**Table of density and mean nearest-neighbour distance for crystals of space group P6_3/mmc that contain palladium**

The data set covers 12 crystals of space group P6_3/mmc that contain palladium. For each of them the table gives the density and mean nearest-neighbour distance, calculated with PBEsol in Quantum ESPRESSO 7.5.

| crystal | density (g/cm³) | mean nearest-neighbour distance (Å) |
|---|---|---|
| Pd | 12.074 | 2.74 |
| NiPd3 | 11.426 | 2.65 |
| HfAlPd2 | 10.508 | 2.62 |
| Pd2Ge | 10.797 | 2.57 |
| PdIrGe | 14.367 | 2.55 |
| Cu3Pd | 10.128 | 2.55 |
| Pd2Si | 9.611 | 2.53 |
| NiPdGe | 9.938 | 2.48 |
| Ni3Pd | 10.139 | 2.48 |
| PdGe | 7.527 | 2.45 |
| NiPdSi | 8.733 | 2.41 |
| PdCN2 | 5.544 | 1.48 |

The density ranges from 5.544 g/cm³ for PdCN2 up to 14.367 g/cm³ for PdIrGe. Most crystals with a higher density also come out with a larger mean nearest-neighbour distance. Compare PdIrGe with HfAlPd2. With 14.367 g/cm³ against 10.508 g/cm³, PdIrGe has a higher density, yet its mean nearest-neighbour distance of 2.55 Å is smaller than the 2.62 Å of HfAlPd2.